The table gives electron affinity, minimum direct gap and surface energy relative to the bulk and H2 of 6 films with (110) faces. These are calculated values, obtained with PBE in VASP 6.6.1.

| crystal | crystal structure | film | electron affinity (eV) | minimum direct gap (eV) | surface energy against bulk and H2 (J/m²) |
|---|---|---|---|---|---|
| SiGeSn2(110) | C2/m | 6.1 Å, H-capped | 3.6 | 1.66 | 0.48 |
| GeSn(110) | zinc blende | 4.3 Å, H-capped | 3.6 | 1.65 | 0.41 |
| Si(110) | diamond | 5.8 Å, H-capped | 3.4 | 1.51 | 0.14 |
| SiGe2Sn(110) | I-42d | 4.2 Å, H-capped | 3.2 | 1.98 | 0.30 |
| SiC(110) | zinc blende | 9.3 Å, H-capped | 3.1 | 2.03 | −0.08 |
| C(110) | diamond | 16.4 Å, H-capped | 1.0 | 2.00 | −0.81 |

SiGeSn2(110) has the highest surface energy relative to the bulk and H2 in the table, at 0.48 J/m². C(110) has the lowest, at −0.81 J/m². In most cases, a larger electron affinity goes with a higher surface energy relative to the bulk and H2. The trend fails for Si(110) and SiGe2Sn(110). Of the two, Si(110) has the larger electron affinity, at 3.4 eV against 3.2 eV. Yet its surface energy relative to the bulk and H2 of 0.14 J/m² is lower than the 0.30 J/m² of SiGe2Sn(110). Mean surface energy relative to the bulk and H2: 0.40 J/m² for the 3 crystals that contain tin, −0.25 J/m² for the rest.